For 13 crystals that contain sulfur I calculated density and band gap with SCAN. The runs were done in GPAW, and the results are in the table. Unlike the other columns, mean atomic mass follows from the formula and was not calculated.

| crystal | structure | density (g/cm³) | band gap (eV) | mean atomic mass (u) |
|---|---|---|---|---|
| Pb2SeS | P4/mmm | 7.856 | 0.444 | 131 |
| Au2GeS3 | Imm2 | 6.926 | 0.000 | 94 |
| GaAuS2 | I-42d | 6.495 | 0.159 | 83 |
| Y2Se2S | P-6m2 | 4.125 | 1.179 | 74 |
| Zn2TeS | P3m1 | 5.114 | 0.693 | 73 |
| NbAg3S4 | P-43m | 4.149 | 1.863 | 68 |
| TaS4 | P4/mcc | 5.508 | 0.000 | 62 |
| MoSnS4 | Imma | 4.256 | 0.000 | 57 |
| GaCuS2 | I-42d | 4.386 | 1.128 | 49 |
| ScCuS2 | P3m1 | 3.972 | 1.129 | 43 |
| Mg3CdS4 | P-43m | 2.809 | 3.257 | 39 |
| LiGaS2 | R-3m | 3.554 | 1.604 | 35 |
| MgS | zinc blende | 2.071 | 4.142 | 28 |

Crystals with a higher density tend to have a smaller band gap, though not without exceptions. Pb2SeS goes against this: its density is higher than that of TaS4 (7.856 g/cm³ against 5.508 g/cm³), yet its band gap is larger (0.444 eV against 0.000 eV).